For 9 crystals that contain fluorine, the band gaps were calculated with PBE0@PBE using GPAW, and the results are gathered in the following table. The geometries were not relaxed anew here, but taken from an earlier relaxation with rev-vdW-DF2. The mean atomic mass requires no calculation, since it is fixed by the chemical formula alone.

```json
[
  {"crystal": "SnPbI2F2", "structure": "P4mm", "mean atomic mass (u)": 102.95, "band gap (eV)": 3.1},
  {"crystal": "Sn2AsF", "structure": "Pmn2_1", "mean atomic mass (u)": 82.83, "band gap (eV)": 1.2},
  {"crystal": "Sn4AsClF4", "structure": "Cm", "mean atomic mass (u)": 66.12, "band gap (eV)": 1.6},
  {"crystal": "BaSnF4", "structure": "P4/nmm", "mean atomic mass (u)": 55.34, "band gap (eV)": 5.1},
  {"crystal": "Ge2NF", "structure": "Aem2", "mean atomic mass (u)": 44.57, "band gap (eV)": 1.8},
  {"crystal": "ZrSnF6", "structure": "P2/c", "mean atomic mass (u)": 40.49, "band gap (eV)": 6.0},
  {"crystal": "GeF2", "structure": "rutile", "mean atomic mass (u)": 36.88, "band gap (eV)": 4.8},
  {"crystal": "GeF2", "structure": "P2_12_12_1", "mean atomic mass (u)": 36.88, "band gap (eV)": 5.9},
  {"crystal": "GeF2", "structure": "Pnma", "mean atomic mass (u)": 36.88, "band gap (eV)": 6.0}
]
```

Broadly speaking, the mean atomic mass falls as the band gap rises in this set, so that crystals with a larger band gap mostly show a lower mean atomic mass. SnPbI2F2 runs against this tendency: its band gap of 3.1 eV is larger than that of Sn4AsClF4 (1.6 eV), yet its mean atomic mass, 102.95 u, is higher than the 66.12 u found for Sn4AsClF4.